### A table of computed minimum direct gap and electron affinity for films with (001) faces

The table lists 12 films with (001) faces with their minimum direct gap and electron affinity. We calculated these values with LDA, using VASP 6.6.1.

| crystal | crystal structure | film | minimum direct gap (eV) | electron affinity (eV) |
|---|---|---|---|---|
| RbF(001) | rock salt | 13.7 Å | 5.3 | 0.899 |
| MgO(001) | rock salt | 8.3 Å | 3.7 | 1.792 |
| BaCO3(001) | Pnma | 13.3 Å | 3.7 | 0.736 |
| MgSiO3(001) | Pnma | 9.5 Å | 3.6 | 3.398 |
| ZrHfO4(001) | P2_1/c | 10.7 Å | 3.5 | 3.350 |
| CaMoO4(001) | I4_1/a | 13.8 Å | 3.3 | 4.348 |
| InAuCl2(001) | – | 9 Å, Au at the surface | 2.8 | 4.081 |
| TiO2(001) | rutile | 8.8 Å | 2.5 | 4.199 |
| Ta2O5(001) | C2/m | 10.3 Å | 2.2 | 4.596 |
| Ga2O3(001) | C2/m | 22.3 Å | 1.3 | 5.820 |
| Si(001) | diamond | 9.5 Å, H-capped | 1.2 | 4.018 |
| RuP4(001) | P-1 | 18.5 Å | 0.4 | 4.942 |

The minimum direct gap spans from 0.4 eV for RuP4(001) to 5.3 eV for RbF(001). A larger minimum direct gap usually goes with a smaller electron affinity in this set. An exception appears for CaMoO4(001) and Si(001). Their minimum direct gaps are 3.3 eV and 1.2 eV, so the minimum direct gap of CaMoO4(001) is larger. Their electron affinities are 4.348 eV and 4.018 eV, so the electron affinity of CaMoO4(001) is larger.